### Crystals of space group P3m1: maximum zone-centre phonon frequency without LO shift, elastic constant C13, elastic constant C12 and formation energy

The table below lists the maximum zone-centre phonon frequency without LO shift, elastic constant C13, elastic constant C12 and formation energy of 16 crystals of space group P3m1, calculated with MACE-MPA-0 in MACE.

| crystal | max. phonon at Γ, no LO shift (cm⁻¹) | C13 (GPa) | C12 (GPa) | formation energy (eV/atom) |
|---|---|---|---|---|
| Ge7Pb | 259 | 36 | 42 | 0.1030 |
| NiRh2Ru | 251 | 156 | 197 | 0.0709 |
| Ta4PtSnC4 | 490 | 91 | 132 | 0.0464 |
| ZrWC2 | 673 | 141 | 239 | −0.0075 |
| In2Au4Pd3Sb3 | 164 | 68 | 73 | −0.0298 |
| AlCoCu | 283 | 90 | 94 | −0.0353 |
| Al7Co2Ni2Cu4 | 347 | 66 | 102 | −0.1536 |
| KLaZnH6 | 1291 | 24 | 27 | −0.3160 |
| Zn3HgTe2SeS | 262 | 28 | 35 | −0.4463 |
| Zn2BeHgS4 | 574 | 40 | 51 | −0.6307 |
| Sc2AlGaP4 | 389 | 51 | 44 | −0.6827 |
| MgZn2CdSe4 | 293 | 29 | 38 | −0.8176 |
| ScAl2InN4 | 743 | 102 | 110 | −1.0588 |
| ZnCdO2 | 512 | 84 | 83 | −1.3140 |
| BaZrS3 | 370 | 46 | 100 | −1.5243 |
| CaTiSeO2 | 546 | 73 | 90 | −2.5168 |

At the top of the range for elastic constant C12 was ZrWC2 with 239 GPa. At the bottom was KLaZnH6 with 27 GPa. Crystals with a higher elastic constant C13 mostly had a higher elastic constant C12 as well, though not in every case. An exception to this was found in In2Au4Pd3Sb3 compared with BaZrS3: 68 GPa against 46 GPa for the elastic constant C13, which is higher for In2Au4Pd3Sb3, but 73 GPa against 100 GPa for the elastic constant C12, which is lower for In2Au4Pd3Sb3. Likewise, ZnCdO2 had a higher elastic constant C13 than Al7Co2Ni2Cu4, 84 GPa as opposed to 66 GPa, while the elastic constant C12 of ZnCdO2 was lower than that of Al7Co2Ni2Cu4, 83 GPa as opposed to 102 GPa. Some of these crystals exist only on paper, and calculations of this kind do not tell whether they can be made.